The following table presents the mean nearest-neighbour distance and surface energy of 13 films that contain nitrogen, as calculated with PET-MAD-S 1.6 using UPET 0.3.1.

| crystal | crystal structure | film | mean nearest-neighbour distance (Å) | surface energy (J/m²) |
|---|---|---|---|---|
| Ga2AsN(11-20) | P3m1 | 7.3 Å | 2.029 | 0.135 |
| ZnSiN2(11-20) | P3m1 | 6.1 Å | 1.744 | 1.230 |
| NaNO2(010) | Imm2 | 5.4 Å | 1.509 | 0.396 |
| HfTiN(100) | Cmmm | 13.9 Å | 2.122 | 2.225 |
| Ta2N(10-11) | P-31m | 6.7 Å | 2.081 | 3.152 |
| TaNbCN(010) | Cm | 4.5 Å | 2.103 | 3.315 |
| Ti3CN2(100) | C2/m | 4.5 Å | 2.065 | 3.802 |
| Li4NCl(11-20) | R-3m | 3.6 Å | 1.964 | 0.445 |
| Zr2TiNbN4(010) | C2/m | 7.9 Å | 2.106 | 2.678 |
| Zr3TiN2(010) | Amm2 | 3.8 Å | 2.149 | 2.260 |
| HfTi3N2(010) | Amm2 | 7.0 Å | 2.069 | 2.349 |
| Zr2CN(110) | P4/mmm | 11.5 Å | 2.257 | 1.611 |
| AlBN2(010) | Pmn2_1 | 20.2 Å | 1.634 | 6.052 |

No evident connection between the surface energy and the mean nearest-neighbour distance can be discerned in these data.